# Computed formation energy and lattice parameter a across crystals of space group I-42m that contain sulfur

The table below lists formation energy and lattice parameter a for 10 crystals of space group I-42m that contain sulfur. All values were calculated with r2SCAN in the unnamed plane-wave code.

| crystal | formation energy (eV/atom) | a (Å) |
|---|---|---|
| AlGaCu2S4 | -0.85 | 5.2492 |
| AlGaIn2S4 | -0.81 | 7.8761 |
| TaCu3S4 | -0.68 | 5.3221 |
| AlAgHg2S4 | -0.57 | 5.8361 |
| GaCu2BS4 | -0.56 | 4.9931 |
| In3TlS4 | -0.41 | 7.8522 |
| Cu2HgGeS4 | -0.40 | 5.5069 |
| Cu3SbS4 | -0.33 | 5.3691 |
| ZnAu2SnS4 | -0.32 | 5.5344 |
| ZnAu2GeS4 | -0.29 | 5.3608 |

At the two ends of the lattice parameter a range sit AlGaIn2S4, with 7.8761 Å, and GaCu2BS4, with 4.9931 Å. In this table, the formation energy and the lattice parameter a show no clear relation. The 5 crystals that contain copper have a mean lattice parameter a of 5.2881 Å, compared with 6.4919 Å for the rest.